Table of maximum gap near the Fermi level, outward shift of the neighbours, maximum shift of a host atom and defect formation energy across point defects in crystals that contain phosphorus

The following table gives calculated maximum gap near the Fermi level, outward shift of the neighbours, maximum shift of a host atom and defect formation energy for 9 point defects in crystals that contain phosphorus. The calculations used PBEsol and were carried out in Quantum ESPRESSO 7.5.

```
crystal	crystal structure	defect	max. gap near the Fermi level (eV)	mean outward shift of neighbours (Å)	max. shift of a host atom (Å)	defect formation energy (eV)
InP	zinc blende	P vacancy, cell of 31 atoms	0.75	-0.25	0.25	2.26
GaInP2	P3m1	In vacancy, cell of 35 atoms	0.55	-0.38	0.46	3.59
Ga2In2AsP3	R3m	In vacancy (next to 4 P), cell of 31 atoms	0.24	-0.27	0.30	3.52
B3PN2	Cm	P-on-N antisite (site 4 of 4), cell of 36 atoms	0.67	0.23	0.28	3.13
Ga4As3P	Cm	P-on-As antisite (site 3 of 3), cell of 32 atoms	0.72	-0.06	0.08	-0.17
Al3Ga2P5	Imm2	Ga-on-Al antisite (site 1 of 2), cell of 30 atoms	1.47	0.00	0.01	0.35
GaP	R-3m	P-on-Ga antisite, +0.75% biaxial strain in the (0001) plane, cell of 28 atoms	0.39	0.04	0.14	1.47
LaP3O9	C222_1	O vacancy (site 1 of 5), cell of 25 atoms	4.66	-0.33	0.57	4.06
Ga3InP4	R3m	In vacancy, cell of 31 atoms	0.86	-0.32	0.41	3.25
```

In most rows, a higher defect formation energy is paired with a larger maximum shift of a host atom. Treat this as a tendency, not a rule. A counterexample: the In vacancy in Ga2In2AsP3 (defect formation energy 3.52 eV, maximum shift of a host atom 0.30 Å) and the In vacancy in Ga3InP4 (defect formation energy 3.25 eV, maximum shift of a host atom 0.41 Å). The defect formation energy of the In vacancy in Ga2In2AsP3 is higher, yet its maximum shift of a host atom is smaller. Of the crystals listed, the O vacancy in LaP3O9 has the largest maximum shift of a host atom (0.57 Å) and the Ga-on-Al antisite in Al3Ga2P5 has the smallest maximum shift of a host atom (0.01 Å). All defects here are neutral. Their energies refer to atoms exchanged with the pure elements.